For 11 point defects in crystals that contain yttrium we calculated the maximum shift of a host atom, outward shift of the neighbours and defect formation energy with PET-MAD-S 1.6 in UPET, and the results are in the table below.

```json
[
  {"crystal": "YC2", "crystal structure": "I4/mmm", "defect": "C vacancy, cell of 23 atoms", "max. shift of a host atom (Å)": 0.425, "mean outward shift of neighbours (Å)": -0.425, "defect formation energy (eV)": 0.75},
  {"crystal": "YTlS2", "crystal structure": "R-3m", "defect": "S vacancy, cell of 27 atoms", "max. shift of a host atom (Å)": 0.216, "mean outward shift of neighbours (Å)": 0.210, "defect formation energy (eV)": 4.68},
  {"crystal": "YInN2", "crystal structure": "P4/mmm", "defect": "N vacancy (next to 4 In and 2 Y), cell of 31 atoms", "max. shift of a host atom (Å)": 0.135, "mean outward shift of neighbours (Å)": 0.015, "defect formation energy (eV)": 1.29},
  {"crystal": "YSi2", "crystal structure": "P6/mmm", "defect": "Si vacancy, cell of 23 atoms", "max. shift of a host atom (Å)": 0.133, "mean outward shift of neighbours (Å)": -0.133, "defect formation energy (eV)": -1.39},
  {"crystal": "YGa3", "crystal structure": "Cu3Au type", "defect": "Ga-on-Y antisite, cell of 32 atoms", "max. shift of a host atom (Å)": 0.097, "mean outward shift of neighbours (Å)": -0.097, "defect formation energy (eV)": 4.14},
  {"crystal": "LaY3P4", "crystal structure": "I4/mmm", "defect": "Y vacancy (site 2 of 2), cell of 31 atoms", "max. shift of a host atom (Å)": 0.084, "mean outward shift of neighbours (Å)": 0.068, "defect formation energy (eV)": 6.86},
  {"crystal": "YIn3N4", "crystal structure": "Pm-3m", "defect": "Y vacancy, cell of 31 atoms", "max. shift of a host atom (Å)": 0.073, "mean outward shift of neighbours (Å)": 0.060, "defect formation energy (eV)": 10.30},
  {"crystal": "YSc2N3", "crystal structure": "P-3m1", "defect": "Sc-on-Y antisite, cell of 24 atoms", "max. shift of a host atom (Å)": 0.061, "mean outward shift of neighbours (Å)": -0.061, "defect formation energy (eV)": -0.49},
  {"crystal": "YIr2Si2", "crystal structure": "I4/mmm", "defect": "Si-on-Ir antisite, cell of 25 atoms", "max. shift of a host atom (Å)": 0.057, "mean outward shift of neighbours (Å)": 0.056, "defect formation energy (eV)": 2.56},
  {"crystal": "YCu5", "crystal structure": "P6/mmm", "defect": "Cu vacancy (8-fold site), cell of 35 atoms", "max. shift of a host atom (Å)": 0.033, "mean outward shift of neighbours (Å)": -0.028, "defect formation energy (eV)": 1.31},
  {"crystal": "YCu", "crystal structure": "CsCl type", "defect": "Cu vacancy, cell of 31 atoms", "max. shift of a host atom (Å)": 0.005, "mean outward shift of neighbours (Å)": 0.005, "defect formation energy (eV)": 0.51}
]
```

On the whole, the outward shift of the neighbours and the defect formation energy go up together: a larger outward shift of the neighbours tends to come with a higher defect formation energy. The N vacancy in YInN2 and the Ga-on-Y antisite in YGa3 do not follow this. The outward shift of the neighbours of the N vacancy in YInN2 is larger (0.015 Å versus −0.097 Å), but its defect formation energy of 1.29 eV is lower than the 4.14 eV of the Ga-on-Y antisite in YGa3. We see this again for the S vacancy in YTlS2 compared with the Y vacancy in YIn3N4: the outward shift of the neighbours is 0.210 Å for the S vacancy in YTlS2 and 0.060 Å for the Y vacancy in YIn3N4, so the S vacancy in YTlS2 has the larger outward shift of the neighbours, but the defect formation energy of the S vacancy in YTlS2 is lower at 4.68 eV versus 10.30 eV. The defect formation energy ranges from −1.39 eV for the Si vacancy in YSi2 up to 10.30 eV for the Y vacancy in YIn3N4. All defects here are neutral. Their energies assume that atoms are exchanged with the pure elements.